VASP calculations with r2SCAN provided the maximum gap near the Fermi level and distance to the site's neighbours of the 9 point defects in crystals that contain silicon in the table.

```
crystal	crystal structure	defect	max. gap near the Fermi level (eV)	mean distance to neighbours (Å)
Si3Bi2O9	P6_3/m	Sb-doped, cell of 28 atoms	4.35	2.0146
Mg4SiSnO8	F-43m	Ga-doped, cell of 28 atoms	3.15	2.0824
HfSi2SnO8	I-4m2	25% In	3.09	1.9913
Si3N4	Fd-3m	12.5% C	2.48	1.8966
MgSiN2	Pna2_1	V-doped, cell of 32 atoms	2.12	1.8706
TiSiC2	P3m1	Bi-doped, cell of 36 atoms	1.14	2.2269
Si9Ge	R3m	P-doped, cell of 30 atoms	0.75	2.3706
SiGe	wurtzite	5.56% As	0.48	2.4367
SiGe2	P3m1	4.17% Sb	0.28	2.5939
```

The table shows a tendency for the maximum gap near the Fermi level and the distance to the site's neighbours to vary in opposite directions. Sb-doped Si3Bi2O9 departs from this tendency: its maximum gap near the Fermi level is larger than that of V-doped MgSiN2 (4.35 eV against 2.12 eV), yet its distance to the site's neighbours is larger (2.0146 Å against 1.8706 Å).